Table of elastic constant C33, elastic constant C13 and volume per atom for crystals of space group R3 that contain tin

The table lists elastic constant C33, elastic constant C13 and volume per atom for 11 crystals of space group R3 that contain tin. All values are calculated with SevenNet-0 in SevenNet.

```
crystal	C33 (GPa)	C13 (GPa)	volume per atom (Å³)
Si4GeSn3	80.5	45.73	24.1
FeSnBi2O6	96.8	46.56	14.0
Al2SnPbO6	233.8	63.63	11.3
Cu2GeSnO6	122.1	64.85	11.2
LiInSn2O6	150.8	66.14	12.4
TiCu2SnO6	123.8	66.47	11.3
Mg2SiSnO6	237.6	76.01	10.4
GaAgSn2O6	177.9	84.65	12.3
Ti2CdSnO6	68.4	86.45	13.0
GaAuSn2O6	156.6	86.87	12.5
GaCuSn2O6	173.3	89.33	11.8
```

Mg2SiSnO6 tops the table in elastic constant C33 with 237.6 GPa, and Ti2CdSnO6 comes last with 68.4 GPa. Where volume per atom is larger, elastic constant C33 is mostly lower.

GaAgSn2O6 and Cu2GeSnO6 go against this. GaAgSn2O6 has the larger volume per atom (12.3 Å³ against 11.2 Å³) but a higher elastic constant C33 (177.9 GPa against 122.1 GPa). The same holds for GaAuSn2O6 against TiCu2SnO6, where the volume per atom is larger for GaAuSn2O6 (12.5 Å³ against 11.3 Å³) while the elastic constant C33 is higher (156.6 GPa against 123.8 GPa). The calculations leave open whether every crystal here can be made. Some are known only on paper.